### Point defects in crystals that contain silicon: calculated defect formation energy, outward shift of the neighbours and maximum shift of a host atom

This table gives defect formation energy, outward shift of the neighbours and maximum shift of a host atom for 9 point defects in crystals that contain silicon. The values are not measured. They were calculated with rev-vdW-DF2, using CP2K.

| crystal | crystal structure | defect | defect formation energy (eV) | mean outward shift of neighbours (Å) | max. shift of a host atom (Å) |
|---|---|---|---|---|---|
| Si5C | P3m1 | Si vacancy (site 1 of 5), cell of 23 atoms | 2.40 | -0.24 | 0.3 |
| Sr2Si | Pnma | Sr vacancy (3-fold site), cell of 23 atoms | 2.41 | 0.20 | 0.4 |
| PdPtSi2 | P2_1/m | Pd vacancy, cell of 31 atoms | 1.65 | -0.10 | 0.3 |
| NbW2Si5Ge | Cm | Ge-on-W antisite (next to 2 Ge and 8 Si), cell of 27 atoms | 4.07 | 0.10 | 0.2 |
| SiGeSn2 | P3m1 | Ge vacancy (next to 4 Si), cell of 31 atoms | 1.46 | -0.67 | 2.4 |
| W4Si5Ge3 | Amm2 | Si-on-W antisite (next to 2 Ge and 8 Si), cell of 24 atoms | 4.20 | 0.03 | 0.2 |
| Si5Ge2SnC4 | Cm | Ge vacancy (next to 4 Si), cell of 23 atoms | 0.23 | -0.28 | 0.8 |
| Si2Ge5C | P3m1 | C vacancy, cell of 31 atoms | -2.27 | -0.23 | 1.5 |
| Si3Sn3N8 | Pm | Si-on-Sn antisite (site 2 of 3), cell of 28 atoms | -4.11 | -0.26 | 0.4 |

When the crystals are compared by defect formation energy, those with a higher defect formation energy mostly also have a larger outward shift of the neighbours. The tendency does not hold for the Ge vacancy in SiGeSn2 and the C vacancy in Si2Ge5C. For the Ge vacancy in SiGeSn2, the defect formation energy is 1.46 eV and the outward shift of the neighbours is -0.67 Å. For the C vacancy in Si2Ge5C, they are -2.27 eV and -0.23 Å. So the Ge vacancy in SiGeSn2 has the higher defect formation energy but the smaller outward shift of the neighbours. The Si-on-W antisite in W4Si5Ge3 and the Sr vacancy in Sr2Si break the tendency too. The defect formation energy of the Si-on-W antisite in W4Si5Ge3 is higher, at 4.20 eV compared with 2.41 eV for the Sr vacancy in Sr2Si, but its outward shift of the neighbours is smaller, at 0.03 Å compared with 0.20 Å. If we take the 3 crystals that contain tin, their average outward shift of the neighbours is -0.40 Å. The remaining crystals average -0.04 Å. The Si vacancy in Si5C and the Sr vacancy in Sr2Si have nearly the same defect formation energy (2.40 eV and 2.41 eV), but clearly different outward shifts of the neighbours (-0.24 Å and 0.20 Å).

The energies below describe neutral defects. Any atom added or removed is exchanged with the pure element.